# Band gaps of crystals with the spinel structure

Calculated values of the band gaps follow for 15 crystals with the spinel structure. The method is PBEsol, and the program is VASP. The structures used here are those relaxed with PBE. Mean atomic masses are obtained from the formulas, independently of any calculation.

| crystal | band gap (eV) | mean atomic mass (u) |
|---|---|---|
| K2WO4 | 4.69 | 46.6 |
| Rb2WO4 | 4.29 | 59.8 |
| Sc2FeS4 | 0.00 | 39.1 |
| Na2WO4 | 4.82 | 42.0 |
| ZnGa2O4 | 2.25 | 38.4 |
| Ni2CuO4 | 0.00 | 35.0 |
| Li2WO4 | 4.70 | 37.4 |
| MnRh2O4 | 0.59 | 46.4 |
| In2CuO4 | 0.00 | 51.0 |
| Cr2CuSe4 | 0.00 | 69.1 |
| CaRh2O4 | 1.09 | 44.3 |
| Ga2CuO4 | 0.00 | 38.1 |
| Ga2CdO4 | 1.50 | 45.1 |
| In2FeS4 | 0.00 | 59.1 |
| Co2CuO4 | 0.00 | 35.1 |

In this table, the band gap and the mean atomic mass show no clear relation. The band gap neither rises nor falls steadily along Li2WO4 4.70 eV, Na2WO4 4.82 eV, K2WO4 4.69 eV, Rb2WO4 4.29 eV, where only one element changes down a group. For the 4 crystals that contain tungsten, the band gap averages 4.62 eV, compared with 0.49 eV for all others.